The maximum atomic spin moment, distance to the site's neighbours and gap between filled and empty levels of rhodium-doped crystals that contain oxygen

For 10 rhodium-doped crystals that contain oxygen, the maximum atomic spin moment, distance to the site's neighbours and gap between filled and empty levels were calculated with r2SCAN using the unnamed code, and the results are collected in the following table.

| crystal | crystal structure | defect | max. spin moment of an atom (μB) | mean distance to neighbours (Å) | gap between filled and empty levels (eV) |
|---|---|---|---|---|---|
| SrTiO3 | I4/mcm | Rh-doped, cell of 40 atoms | 2.3 | 2.74 | 1.2 |
| LiNbO3 | R3c | Rh-doped, cell of 70 atoms | 1.5 | 2.26 | 1.5 |
| MgO | rock salt | Rh-doped, cell of 54 atoms | 0.7 | 2.19 | 1.1 |
| BiFeO3 | R3c | Rh-doped, cell of 40 atoms | 3.9 | 2.13 | 1.5 |
| TiO2 | P4_2/mnm | Rh-doped, cell of 48 atoms | 0.5 | 1.99 | 0.2 |
| ZrO2 | P4_2/nmc | Rh-doped, cell of 48 atoms | 0.6 | 1.98 | 0.9 |
| La2MgCoO6 | R-3 | Rh-doped, cell of 40 atoms | 0.8 | 1.97 | 0.0 |
| GeO2 | P4_2/mnm | Rh-doped, cell of 48 atoms | 0.6 | 1.96 | 0.4 |
| LiLa2FeO6 | R-3 | Rh-doped, cell of 40 atoms | 2.5 | 1.94 | 0.2 |
| WO3 | P4/nmm | Rh-doped, cell of 32 atoms | 1.0 | 1.87 | 0.1 |

- Sorting the crystals by distance to the site's neighbours reveals a general tendency for the gap between filled and empty levels to be larger where the distance to the site's neighbours is larger.
- A counterexample is provided by Rh-doped La2MgCoO6, whose distance to the site's neighbours of 1.97 Å is larger than the 1.94 Å of Rh-doped LiLa2FeO6, while its gap between filled and empty levels of 0.0 eV is smaller than that of Rh-doped LiLa2FeO6, which is 0.2 eV.
- Among all entries, the largest distance to the site's neighbours is found for Rh-doped SrTiO3 and the smallest distance to the site's neighbours for Rh-doped WO3, with values of 2.74 Å and 1.87 Å respectively.
- The distance to the site's neighbours is nearly identical for Rh-doped ZrO2 and Rh-doped La2MgCoO6, at 1.98 Å and 1.97 Å, but their gap between filled and empty levels differs markedly, being 0.9 eV and 0.0 eV respectively.